Volume per atom, Young's modulus, density and bulk modulus of crystals that contain arsenic

The table below gives calculated values of the volume per atom, Young's modulus, density and bulk modulus for 13 crystals that contain arsenic. All calculations used PBE as implemented in CP2K 2026.2.

```
crystal               volume per atom (Å³)  Young's modulus (GPa)  density (g/cm³)  bulk modulus (GPa)
B3SbAsP (P3m1)                        14.7                 258.58             4.88               121.9
RuOsAs4 (P2/m)                        17.4                 269.55             9.37               154.1
NbAs (WC type)                        17.9                 239.07             7.78               156.6
Al3AsP2 (I-4m2)                       21.8                 114.34             2.77                76.4
BaPd2AsP (P4mm)                       22.1                  71.61             6.85                58.3
Al2GaAs3 (Imm2)                       23.7                 100.40             4.06                64.3
Al3SbAsP (Cm)                         24.7                  96.38             3.46                64.2
Al6Sb3As2P (P31m)                     26.4                  85.29             3.72                57.6
GaInAs2 (P3m1)                        26.9                  74.00             5.15                52.4
AlGaSbAs (P3m1)                       27.1                  77.60             4.49                51.5
Sr6BiAsN2 (Fm-3m)                     28.1                  89.68             4.95                45.1
Al2GaInSb2As2 (Fmm2)                  28.3                  75.35             4.63                51.4
InAs (wurtzite)                       29.8                  62.39             5.28                48.4
```

Crystals with a higher Young's modulus tend to have a higher bulk modulus as well. For Sr6BiAsN2 and BaPd2AsP, the trend does not hold: the Young's modulus is 89.68 GPa for Sr6BiAsN2 and 71.61 GPa for BaPd2AsP, whereas the bulk modulus is 45.1 GPa and 58.3 GPa, respectively, so the bulk modulus of Sr6BiAsN2 is lower. Averaged over the 3 crystals that contain indium, the Young's modulus is 70.58 GPa. The remaining ones average 140.25 GPa.